This table contains calculated density of states near the Fermi level and density for 10 crystals that contain germanium. Method: PBE+rVV10L. Code: VASP. Mean atomic mass: computed from the formula, independent of the calculations.

| crystal | structure | DOS within 0.2 eV of the Fermi level (states/eV per atom) | density (g/cm³) | mean atomic mass (u) |
|---|---|---|---|---|
| WSiGe | I4mm | 0.2 | 10.9 | 94.85 |
| ZnGeAs2 | R3m | 0.2 | 5.1 | 71.96 |
| GeP3 | R-3m | 0.2 | 3.8 | 41.39 |
| CaLi4CdGe2 | R-3m | 0.2 | 3.8 | 40.69 |
| Si4Ge4PbC | R3m | 0.2 | 4.9 | 62.21 |
| Pd4SiGe3 | I4mm | 0.3 | 9.0 | 83.96 |
| GaGe2SbTe5 | P3m1 | 0.3 | 6.3 | 108.30 |
| Ni2SiGe | Pmc2_1 | 0.3 | 7.0 | 54.53 |
| TiWGe | I4mm | 0.5 | 10.8 | 101.45 |
| NiGe | CsCl type | 0.5 | 8.4 | 65.66 |

A higher density mostly goes with a higher mean atomic mass in these crystals. Counter to this, Pd4SiGe3 combines a higher density than GaGe2SbTe5 (9.0 g/cm³ against 6.3 g/cm³) with a lower mean atomic mass (83.96 u against 108.30 u). Density is the mean atomic mass divided by the volume per atom. For GaGe2SbTe5 the volume per atom is 28.345 Å³, for Pd4SiGe3 it is 15.571 Å³. This difference outweighs the heavier atoms of GaGe2SbTe5, so GaGe2SbTe5 is the less dense crystal.